The lattice parameter b, lattice parameter a and density of 10 crystals of space group Fmm2 that contain phosphorus are listed in the table below. All values were calculated with SevenNet-l3i5 in SevenNet.

\begin{tabular}{lrrr}
\hline
crystal & b (Å) & a (Å) & density (g/cm³) \\
\hline
Al2Ga2AsP3 & 7.865 & 7.866 & 3.50 \\
Al3InAs2P2 & 8.109 & 8.075 & 3.61 \\
Al2In2AsP3 & 8.174 & 8.151 & 3.86 \\
Al2GaIn5P8 & 8.184 & 8.183 & 4.04 \\
Al2Ga2As3P & 8.031 & 8.050 & 4.07 \\
Al2Ga2PN3 & 6.712 & 6.635 & 4.25 \\
Al2In2As3P & 8.340 & 8.340 & 4.36 \\
AlIn3As2P2 & 8.420 & 8.442 & 4.57 \\
Ga3InSb2P2 & 8.462 & 8.361 & 4.94 \\
GaIn3Sb2P2 & 8.768 & 8.666 & 5.05 \\
\hline
\end{tabular}

A broad positive relation between lattice parameter a and lattice parameter b is seen: the crystals with a larger lattice parameter a mostly show a larger lattice parameter b. The tendency does not hold for AlIn3As2P2 and Ga3InSb2P2. With a lattice parameter a of 8.442 Å, AlIn3As2P2 exceeds Ga3InSb2P2 (8.361 Å), but its lattice parameter b, 8.420 Å, is smaller than that of Ga3InSb2P2, 8.462 Å.